For each of 10 crystals of three elements, the file records the effective hole mass, effective electron mass and band gap as calculated with optB88-vdW using SIESTA. The calculations use structures previously relaxed with a different method, PBE.

| crystal | structure | hole mass (mₑ) | electron mass (mₑ) | band gap (eV) |
|---|---|---|---|---|
| LuScO3 | P-3m1 | 0.88 | 1.19 | 3.538 |
| LuYO3 | P-3m1 | 1.11 | 0.84 | 4.077 |
| HfSiC2 | P3m1 | 0.85 | 0.61 | 0.913 |
| Ti3Bi4O12 | C2/m | 1.63 | 0.44 | 1.740 |
| Nb3Al3N8 | R-3m | 0.59 | 0.40 | 0.814 |
| GaAlP2 | P3m1 | 0.31 | 0.35 | 1.592 |
| Si2SnC3 | P3m1 | 0.50 | 0.32 | 0.863 |
| SiSn3O8 | P2/m | 1.70 | 0.20 | 0.904 |
| CuAgBr2 | P3m1 | 0.69 | 0.18 | 0.666 |
| GaInP2 | P3m1 | 0.17 | 0.07 | 0.576 |

Crystals with a larger band gap generally also have a larger effective electron mass, although the pattern is not without exceptions. One counter-example is SiSn3O8, whose band gap of 0.904 eV is larger than the 0.814 eV of Nb3Al3N8. Even so, its effective electron mass is smaller, at 0.20 mₑ compared with 0.40 mₑ.